Calculated ionisation energy and band gap for films with (010) faces that contain sulfur

For 6 films with (010) faces that contain sulfur, the ionisation energy and band gap were calculated at the HISS level in the unnamed code. The results are tabulated below. Structural relaxation had been done separately, with HSE06.

```
crystal	crystal structure	film	ionisation energy (eV)	band gap (eV)
Mg2CdSeS2(010)	Cmc2_1	7.1 Å	7.21	3.94
Ga2In2Te5S(010)	Cm	4.2 Å	6.36	2.28
Sc2TeS2(010)	Immm	10.1 Å	6.26	2.51
SrS3(010)	Aea2	12.1 Å	5.86	2.71
Ag2GeTeS2(010)	Imm2	11.9 Å	5.84	1.49
Pb7Se2S5(010)	C2/m	8.5 Å	4.92	1.21
```

Crystals with a larger band gap generally had a higher ionisation energy as well. SrS3(010) and Ga2In2Te5S(010) went against this trend. SrS3(010) had the larger band gap of the two (2.71 eV against 2.28 eV), yet its ionisation energy was lower: 5.86 eV against 6.36 eV. Mg2CdSeS2(010) came out with the largest band gap, 3.94 eV. At the other end, Pb7Se2S5(010) gave 1.21 eV.